In the following table I have gathered the change in volume per atom and distance to the site's neighbours of 12 strontium-doped crystals, which were obtained from MACE-MPA-0 calculations carried out in MACE.

```
crystal	crystal structure	defect	change in volume (%)	mean distance to neighbours (Å)
YScInN3	P3m1	Sr-doped, cell of 24 atoms	4.041	2.4881
CaClF	P4/nmm	Sr-doped, cell of 24 atoms	2.536	2.4995
LaCeFe2Si2	P4mm	Sr-doped, cell of 24 atoms	1.212	3.2343
Th3Y	Cu3Au type	Sr-doped, cell of 32 atoms	1.019	3.6532
Na2PdC2	P-3m1	Sr-doped, −1.2% biaxial strain in the (0001) plane, cell of 30 atoms	0.467	2.7043
CaPd5	P6/mmm	Sr-doped, +1.6% biaxial strain in the (0001) plane, cell of 36 atoms	0.124	3.3758
LaCrO3	R-3c	Sr-doped, cell of 40 atoms	-0.480	2.7375
RbKH2	P4/mmm	Sr-doped, cell of 32 atoms	-0.549	2.5834
KLiTe	P4/nmm	Sr-doped, cell of 24 atoms	-0.741	3.4705
BaSi2	P6/mmm	Sr-doped, cell of 36 atoms	-0.792	3.4230
Ba3P	P6_3/mcm	Sr-doped, cell of 24 atoms	-1.651	3.0260
RbNaH2	P4/mmm	Sr-doped, cell of 32 atoms	-2.262	2.5112
```

The change in volume per atom ranges from -2.262 % for Sr-doped RbNaH2, which has the smallest change in volume per atom, up to 4.041 % for Sr-doped YScInN3, which has the largest change in volume per atom. Knowing the change in volume per atom of a crystal in this table does not give a clear indication of its distance to the site's neighbours.